Maximum atomic spin moment and gap between filled and empty levels, computed for point defects in crystals that contain oxygen

So what's in the table: 13 point defects in crystals that contain oxygen, with maximum atomic spin moment and gap between filled and empty levels for each, worked out using rVV10 in the unnamed plane-wave code.

| crystal | crystal structure | defect | max. spin moment of an atom (μB) | gap between filled and empty levels (eV) |
|---|---|---|---|---|
| AgNO2 | Imm2 | C-doped, cell of 32 atoms | 0.1 | 0.048 |
| PbO | Pbcm | Ag-doped, cell of 32 atoms | 0.3 | 0.170 |
| WMo3O12 | Pm | 4.17% P | 0.3 | 0.210 |
| CrO3 | Ama2 | F-doped, cell of 32 atoms | 0.3 | 0.158 |
| HgO | Pnma | Au-doped, cell of 32 atoms | 0.3 | 0.119 |
| GeSnO4 | P-3m1 | Ge vacancy, cell of 23 atoms | 0.5 | 0.000 |
| MgH2O2 | P-3m1 | H vacancy, cell of 44 atoms | 0.7 | 0.526 |
| MoO3 | Pnma | 12.5% Fe | 1.2 | 0.303 |
| NiIClO8 | R3 | N-doped, cell of 33 atoms | 1.5 | 0.469 |
| VClO | Pmmn | Ar interstitial, +1.5% biaxial strain in the (001) plane, cell of 25 atoms | 1.5 | 0.000 |
| CoH2O2 | C2/m | H vacancy, cell of 29 atoms | 2.5 | 0.282 |
| CuSiO3 | Pmma | Fe-doped, cell of 30 atoms | 3.2 | 0.000 |
| MnFeH4O4 | P2/m | Ga-doped, cell of 40 atoms | 4.2 | 0.000 |

Ga-doped MnFeH4O4 has the largest maximum atomic spin moment here, 4.2 μB. At the other end is C-doped AgNO2, with 0.1 μB. If you try to line up maximum atomic spin moment against gap between filled and empty levels here, no pattern really shows up. Of the crystals listed, 3 contain hydrogen. Their maximum atomic spin moment averages 2.5 μB, against 0.9 μB for the remaining ones.